# Computed values of maximum gap near the Fermi level, change in volume per atom, substitution energy and distance to the site's neighbours for indium-doped crystals

For this report I calculated the maximum gap near the Fermi level, change in volume per atom, substitution energy and distance to the site's neighbours of 10 indium-doped crystals with PBE, using the unnamed plane-wave code, and the results are collected in the table.

```
crystal     crystal structure                      defect  max. gap near the Fermi level (eV)  change in volume (%)  substitution energy (eV)  mean distance to neighbours (Å)
HfTiNi2Sn2             Pmn2_1  In-doped, cell of 24 atoms                                0.40                  0.32                      1.12                           2.8699
ZrPdSn           half-Heusler  In-doped, cell of 24 atoms                                0.46                  0.26                      0.98                           2.7880
Ga2HgS4                   I-4  In-doped, cell of 35 atoms                                1.43                  1.59                      0.03                           2.5840
Zn2SiSnO6                  R3  In-doped, cell of 40 atoms                                1.83                  3.33                      1.32                           2.1322
AlGa5N6                    Cm  In-doped, cell of 48 atoms                                1.87                  1.39                      1.60                           2.1240
Mg3Zn2O5                 Immm  In-doped, cell of 50 atoms                                2.22                  2.55                      1.78                           2.2146
MgGa2O4                  Imma  In-doped, cell of 56 atoms                                2.35                  1.46                      1.02                           2.0651
Mg2SnO4                  Imma  In-doped, cell of 28 atoms                                2.57                  0.63                      2.43                           2.1780
TiSiO4                     P2  In-doped, cell of 36 atoms                                3.64                  4.13                      7.42                           2.0314
Y2Si2O7                  C2/m  In-doped, cell of 44 atoms                                4.13                 -0.93                      5.60                           2.2148
```

At the top of the range for substitution energy is In-doped TiSiO4 with 7.42 eV, and at the bottom is In-doped Ga2HgS4 with 0.03 eV. In general I found that a larger maximum gap near the Fermi level goes together with a higher substitution energy, but not in every case. For In-doped Ga2HgS4 and In-doped HfTiNi2Sn2, the relation is reversed. The maximum gap near the Fermi level of In-doped Ga2HgS4 is larger (1.43 eV against 0.40 eV), but its substitution energy is lower (0.03 eV against 1.12 eV). The mean substitution energy is 4.78 eV among the 3 crystals that contain silicon and 1.28 eV among those that do not.

The defects are neutral, and their energies are for atoms exchanged with the pure elements.